Table of maximum gap near the Fermi level and maximum atomic spin moment for point defects in crystals that contain nitrogen

This table gives maximum gap near the Fermi level and maximum atomic spin moment for 14 point defects in crystals that contain nitrogen, all values calculated with PBE in CP2K.

\begin{tabular}{lrrrr}
\hline
crystal & crystal structure & defect & max. gap near the Fermi level (eV) & max. spin moment of an atom (μB) \\
\hline
BN & wurtzite & B vacancy, cell of 47 atoms & 4.500 & 0.7 \\
ScN & rock salt & Sc vacancy, cell of 31 atoms & 0.380 & 0.1 \\
Si5GeN8 & I-4 & B-doped, cell of 56 atoms & 3.543 & 0.1 \\
Li16Nb2N8O & R-3 & S-doped, cell of 27 atoms & 2.573 & 0.6 \\
Si3Ge3N8 & Cc & C-doped, cell of 28 atoms & 2.093 & 0.9 \\
Al5GaN6 & R3 & H interstitial, cell of 49 atoms & 2.874 & 0.6 \\
Ge3N4 & P6\_3/m & V-doped, cell of 28 atoms & 1.153 & 1.0 \\
AlGa2N3 & P3m1 & Al vacancy (site 1 of 2), cell of 35 atoms & 1.336 & 0.8 \\
ScAlGa2N4 & P-42m & Pb-doped, cell of 32 atoms & 1.270 & 0.2 \\
Si2GeN4 & P2\_1/m & 6.25\% C & 1.515 & 0.8 \\
ScAl2Ga3N6 & P31m & 16.7\% Pb & 1.052 & 0.2 \\
InAlN2 & Pmc2\_1 & In vacancy, cell of 31 atoms & 0.591 & 0.7 \\
Si4SN4O & Cm & N vacancy (site 1 of 2), cell of 29 atoms & 1.284 & 0.4 \\
SiGeN2O & P2\_1 & 8.33\% S & 1.599 & 0.6 \\
\hline
\end{tabular}

Across the table, maximum atomic spin moment does not follow maximum gap near the Fermi level in any evident way.